## Calculated maximum gap near the Fermi level and maximum atomic spin moment for point defects in crystals that contain aluminium

What follows is a table of maximum gap near the Fermi level and maximum atomic spin moment for 11 point defects in crystals that contain aluminium, computed with PBE0 in the unnamed code. Structures came from an earlier relaxation with r2SCAN.

```
crystal     crystal structure                            defect  max. gap near the Fermi level (eV)  max. spin moment of an atom (μB)
ScAlN2                 Pna2_1      Al vacancy, cell of 31 atoms                                 1.9                               0.5
AlBN2                  Pmc2_1        Pb-doped, cell of 32 atoms                                 2.2                               0.2
YAlO3                     R32      Al vacancy, cell of 39 atoms                                 4.3                               0.5
ZnAlGaO4                 Imma        Au-doped, cell of 28 atoms                                 2.1                               0.4
YSc3AlN5                   Cm  N interstitial, cell of 51 atoms                                 1.6                               0.2
GaAlN2                   P3m1                          8.33% Zn                                 3.5                               0.2
LaYAl2O6                  R32        Pb-doped, cell of 40 atoms                                 2.5                               0.2
AlGa2In3N6               P3m1        Fe-doped, cell of 36 atoms                                 1.9                               3.8
ScAlO3                    R3c                            25% Pb                                 2.7                               0.2
InAlN2                  I-42d      In vacancy, cell of 31 atoms                                 0.8                               0.2
Al2CoO4                spinel       O vacancy, cell of 55 atoms                                 3.8                               2.5
```

The Al vacancy in YAlO3 has the largest maximum gap near the Fermi level here (4.3 eV), and the In vacancy in InAlN2 the smallest (0.8 eV). In this table, maximum atomic spin moment and maximum gap near the Fermi level don't appear to be related in any clear way. Mean maximum gap near the Fermi level: 3.1 eV for the 5 crystals that contain oxygen, 2.0 eV for all the others.